Films that contain zirconium: surface energy and mean nearest-neighbour distance

The table lists surface energy and mean nearest-neighbour distance for 11 films that contain zirconium, calculated with PET-OMAD-S in UPET.

```
crystal	crystal structure	film	surface energy (J/m²)	mean nearest-neighbour distance (Å)
ZrTaN2(11-20)	P-6m2	9.2 Å	2.58	2.1252
ZrTiC2(010)	Pmmn	9.0 Å	1.79	2.1765
Zr3CN2(10-10)	P-3m1	11.3 Å	3.03	2.1797
ScZr2C3(001)	I4/mmm	20.8 Å	1.69	2.2891
ZrCo2Si2(100)	I4/mmm	3.7 Å	2.52	2.3003
ZrTiSi2(010)	Pmn2_1	20.1 Å	2.45	2.5161
ZrHfSi2(100)	Pmn2_1	3.8 Å	2.05	2.5313
ZrSi(110)	Cmcm	10.5 Å	2.37	2.5661
ZrHfRu2Sb2(11-20)	R3m	8.8 Å	1.47	2.6099
ZrHfAu4(100)	C2/m	17.4 Å	1.63	2.8544
BaLu2Zr(11-20)	P-6m2	3.5 Å	0.93	3.2284
```

Of all entries, BaLu2Zr(11-20) has the largest mean nearest-neighbour distance, 3.2284 Å, and ZrTaN2(11-20) the smallest, 2.1252 Å. In general, where the surface energy is higher, the mean nearest-neighbour distance is smaller. Compare ZrCo2Si2(100) (surface energy 2.52 J/m², mean nearest-neighbour distance 2.3003 Å) with ZrTiC2(010) (surface energy 1.79 J/m², mean nearest-neighbour distance 2.1765 Å). Here the crystal with the higher surface energy has the larger mean nearest-neighbour distance.